**Calculated defect formation energy and gap between filled and empty levels of point defects in crystals that contain aluminium**

The table lists defect formation energy and gap between filled and empty levels for 10 point defects in crystals that contain aluminium. All values were calculated with r2SCAN in GPAW 26.7.0.

| crystal | crystal structure | defect | defect formation energy (eV) | gap between filled and empty levels (eV) |
|---|---|---|---|---|
| AlInAsP | Cm | In-on-Al antisite (next to 1 As and 3 P), cell of 36 atoms | 0.592 | 1.54 |
| Al3Ga2Sb5 | R3m | Ga-on-Al antisite (site 1 of 3), cell of 30 atoms | 0.078 | 0.89 |
| Al4GaSb2As3 | Imm2 | As-on-Al antisite (next to 2 As and 2 Sb), cell of 30 atoms | 2.150 | 0.66 |
| Al4AsP3 | Cm | As-on-Al antisite (site 1 of 4), cell of 48 atoms | 3.004 | 0.57 |
| AlGaIn2Sb4 | P-4m2 | In-on-Ga antisite, cell of 32 atoms | −0.059 | 0.53 |
| GaAlAs2 | Cm | As-on-Ga antisite (site 3 of 3), cell of 36 atoms | 2.355 | 0.42 |
| Al4SbAs2P | Pmm2 | Sb vacancy, cell of 31 atoms | 3.253 | 0.26 |
| AlInS3 | P6_3/mmc | In vacancy, cell of 29 atoms | 5.527 | 0.00 |
| AlGa2SbAs2 | Imm2 | Al vacancy, cell of 29 atoms | 2.848 | 0.00 |
| Al4BAs5 | R3m | As vacancy (site 2 of 5), cell of 29 atoms | 3.172 | 0.00 |

The gap between filled and empty levels and the defect formation energy tend to move in opposite directions in this table. Compare the In-on-Al antisite in AlInAsP with the In-on-Ga antisite in AlGaIn2Sb4. The gap between filled and empty levels is 1.54 eV for the In-on-Al antisite in AlInAsP and 0.53 eV for the In-on-Ga antisite in AlGaIn2Sb4. The defect formation energy is 0.592 eV for the In-on-Al antisite in AlInAsP and −0.059 eV for the In-on-Ga antisite in AlGaIn2Sb4, so the In-on-Al antisite in AlInAsP has the higher defect formation energy despite its larger gap between filled and empty levels. Mean gap between filled and empty levels: 0.79 eV for the 3 crystals that contain phosphorus, 0.36 eV for the rest.